### Debye temperature, mean nearest-neighbour distance and shear modulus of crystals of two elements

Below, 9 crystals of two elements are listed together with their Debye temperature, mean nearest-neighbour distance and shear modulus. All values were obtained from calculations with PBEsol in GPAW 26.7.0.

| crystal | structure | elastic Debye temperature (K) | mean nearest-neighbour distance (Å) | shear modulus (GPa) |
|---|---|---|---|---|
| Mo4C3 | Cmmm | 688 | 2.13 | 193.97 |
| NiW | P4/mmm | 389 | 2.63 | 116.90 |
| W4C3 | Cmmm | 531 | 2.14 | 210.78 |
| MoB2 | P6/mmm | 770 | 1.96 | 171.41 |
| HfZn2 | cubic Laves | 322 | 2.71 | 64.17 |
| FeSi | P2_13 | 712 | 2.27 | 146.54 |
| TlAs | zinc blende | 174 | 2.69 | 20.31 |
| TiPd3 | Cu3Au type | 421 | 2.74 | 100.61 |
| LaGe3 | Cu3Au type | 306 | 3.10 | 45.99 |

With 770 K, the Debye temperature of MoB2 is the highest in the table. That of TlAs, 174 K, is the lowest. Crystals with a higher Debye temperature tend to have a higher shear modulus as well. One departure is seen for MoB2, whose Debye temperature of 770 K is higher than the 531 K of W4C3, while its shear modulus of 171.41 GPa is lower than the 210.78 GPa of W4C3.